**Formation energy and shear modulus for a set of crystals that contain copper**

For 12 crystals that contain copper, we collect here the formation energy and shear modulus as obtained from PET-OMat-S calculations carried out in UPET.

| crystal | formation energy (eV/atom) | shear modulus (GPa) |
|---|---|---|
| Cd4Cu7Ag (Amm2) | 0.030 | 22 |
| Mn3ZnAl5Cu3 (P4mm) | -0.235 | 65 |
| Cu3BiP (Pmm2) | 0.134 | 19 |
| Ni4CuAgSnSb (I-4m2) | -0.071 | 33 |
| Co7Cu3 (P3m1) | 0.080 | 75 |
| AlCuRu2 (Heusler) | -0.070 | 75 |
| Ta2CoCuSn2 (P3m1) | 0.055 | 51 |
| Cu3Ru (C2/m) | 0.198 | 61 |
| MgCuS2 (P-4m2) | -0.702 | 11 |
| Al3NiCu (P3m1) | -0.433 | 78 |
| AlGaNi2Cu2Ru2 (P4mm) | -0.132 | 58 |
| Al5NiCu4 (C2/m) | -0.298 | 64 |

The shear modulus does not follow the formation energy in any recognizable way across these crystals.